Calculated degree of spin polarisation near the Fermi level and formation energy for crystals that contain iron

The table below lists the degree of spin polarisation near the Fermi level and formation energy of 8 crystals that contain iron, all calculated with PBE in the unnamed code.

```
crystal            degree of spin polarisation (%)  formation energy (eV/atom)
Cr2Fe2Ni (Fmm2)                                3.6                       0.040
Mn2Fe2Ni (Fmm2)                               16.7                       0.068
Fe4Ni (C2/m)                                  24.5                       0.066
FeCo (CsCl type)                              60.8                      -0.064
FeCo (Cmmm)                                   62.1                      -0.014
RbKFe4As4 (Cmmm)                              70.5                      -0.283
CsRbFe4As4 (Cmmm)                             71.9                      -0.274
Mn3FeTe4 (C2/m)                               76.9                      -0.048
```

The formation energy and the degree of spin polarisation near the Fermi level broadly run against each other here. Where the formation energy is higher, the degree of spin polarisation near the Fermi level is mostly lower. An example that breaks the trend is Mn3FeTe4, which has a higher formation energy than RbKFe4As4 (-0.048 eV/atom and -0.283 eV/atom) but a degree of spin polarisation near the Fermi level that is higher (76.9 % and 70.5 %). Of the crystals in the table, 3 contain nickel. Their mean degree of spin polarisation near the Fermi level is 14.9 %, while the others have a mean of 68.4 %.